**Estimated Vickers hardness and minimum optical phonon frequency of crystals that contain germanium**

Below are the estimated Vickers hardness and minimum optical phonon frequency of 9 crystals that contain germanium. They were calculated with PBEsol. The program was the unnamed code.

```
crystal,estimated Vickers hardness (GPa),min. optical phonon at Γ (cm⁻¹)
Si2Ge3Sn (P3m1),6.5,48.5
Si5GeSn2 (Cmm2),6.7,61.3
Si7Ge5 (P3m1),8.7,48.3
Si3Ge (P-4m2),8.9,115.6
Ge2SnN4 (Cc),10.4,92.6
Ge3N4 (I-43d),15.1,143.5
Si2GeN4 (P2_1/m),15.5,134.8
Ge3Sn3N8 (R-3m),17.3,128.4
Si3Ge3N8 (C2),18.3,177.8
```

Si3Ge3N8 has the highest estimated Vickers hardness in the table, at 18.3 GPa. Si2Ge3Sn has the lowest, at 6.5 GPa. The table shows a tendency. The minimum optical phonon frequency mostly grows with the estimated Vickers hardness. Ge3Sn3N8 and Ge3N4 go against this tendency. The estimated Vickers hardness of Ge3Sn3N8 is higher, at 17.3 GPa against 15.1 GPa. Yet its minimum optical phonon frequency is lower, at 128.4 cm⁻¹ against 143.5 cm⁻¹. The 5 crystals that contain nitrogen have a mean estimated Vickers hardness of 15.3 GPa. The remaining crystals have a mean of 7.7 GPa.